# Calculated values: outward shift of the neighbours, density of states near the Fermi level and defect formation energy of point defects in crystals that contain scandium

The table below lists outward shift of the neighbours, density of states near the Fermi level and defect formation energy for 6 point defects in crystals that contain scandium, calculated with r2SCAN in VASP 6.6.1.

```
crystal,crystal structure,defect,mean outward shift of neighbours (Å),DOS within 0.4 eV of the Fermi level (states/eV per atom),defect formation energy (eV)
ScCd3,P6_3/mmc,"Sc vacancy, cell of 23 atoms",-0.069,0.6,0.5
ScIr2,cubic Laves,"Ir-on-Sc antisite, cell of 24 atoms",-0.063,0.9,1.4
ScBe5,P6/mmm,"Be vacancy (6-fold site), cell of 35 atoms",0.010,0.3,1.4
ScAl2,cubic Laves,"Sc vacancy, cell of 23 atoms",0.015,0.5,2.5
Sc2CO,R-3m,"O vacancy, cell of 27 atoms",0.054,0.1,6.9
ScAg,CsCl type,"Sc vacancy, cell of 31 atoms",0.093,0.8,2.1
```

Defect formation energy ranges from 0.5 eV for the Sc vacancy in ScCd3 to 6.9 eV for the O vacancy in Sc2CO. Crystals with a higher defect formation energy tend to have a larger outward shift of the neighbours as well, though not without exceptions. The tendency breaks for the Sc vacancy in ScAl2 and the Sc vacancy in ScAg. Although the defect formation energy of the Sc vacancy in ScAl2 (2.5 eV) is higher than that of the Sc vacancy in ScAg (2.1 eV), the outward shift of the neighbours of the Sc vacancy in ScAl2 (0.015 Å) is smaller than that of the Sc vacancy in ScAg (0.093 Å).